# Effective electron mass and band gap for crystals that contain zirconium

The table below lists the effective electron mass and band gap of 17 crystals that contain zirconium, all calculated with PBE in CP2K. The structures were not relaxed with the same method: that step was done earlier with PBEsol.

```
crystal	structure	electron mass (mₑ)	band gap (eV)
Ba2ZrHfO6	Fm-3m	0.463	3.34
ZrSiO4	F-43m	0.664	4.89
ZrHfGe2O8	I-4	0.850	4.04
Zr2HfTiO8	P2	0.835	2.95
Zr3HfO8	P1	1.409	3.77
MgZrN2	Ima2	0.475	0.31
SrZrO3	Pnma	0.660	3.79
BaCaZr2O6	Pmm2	0.705	3.40
Zr2HfSnO8	P-4m2	0.447	2.53
Zr2GeSnO8	Pmm2	0.293	0.98
Zr3Si3N8	C2	0.651	1.53
Zr2HfGeO8	P-4m2	0.348	1.10
BaSrZr2O6	Pmm2	0.559	3.24
ZrHfSn2O8	Pm	0.611	2.65
Zr2HfSnO8	Pmm2	0.454	2.57
La2Zr2O7	Fd-3m	0.947	3.97
Sr3ZrHf2O9	P-3m1	0.478	3.61
```

Crystals with a larger effective electron mass mostly have a larger band gap as well. Check Zr3Si3N8 and Ba2ZrHfO6 for yourself. Zr3Si3N8 has the larger effective electron mass (0.651 mₑ, against 0.463 mₑ for Ba2ZrHfO6), yet its band gap (1.53 eV) is smaller than that of Ba2ZrHfO6 (3.34 eV). An almost equal effective electron mass does not guarantee a similar band gap. ZrSiO4 and Zr3Si3N8 have effective electron masses of 0.664 mₑ and 0.651 mₑ, yet band gaps of 4.89 eV and 1.53 eV.

As a rule, PBE underestimates band gaps compared with measurement. Calculations of this kind do not tell us whether all of these crystals can be made. Some of them exist only on paper.